Crystals with the bcc structure: Fermi velocity, volume per atom, density and density of states near the Fermi level

Here we list Fermi velocity, volume per atom, density and density of states near the Fermi level for 7 crystals with the bcc structure. The calculations used r2SCAN+rVV10 and were run in the unnamed plane-wave code.

```
crystal,mean Fermi velocity (×10⁵ m/s),volume per atom (Å³),density (g/cm³),DOS within 0.2 eV of the Fermi level (states/eV per atom)
Ti,3.46,17.717,4.49,1.26
Ni,3.86,10.464,9.31,1.11
Fe,4.48,11.592,8.00,0.72
Rh,4.58,14.159,12.07,1.41
Co,5.03,10.852,9.02,0.93
Mo,8.34,15.527,10.26,0.56
W,8.54,15.787,19.34,0.39
```

The Fermi velocity does not follow the volume per atom in any clear way in these data. The largest volume per atom belongs to Ti (17.717 Å³). The smallest volume per atom belongs to Ni (10.464 Å³).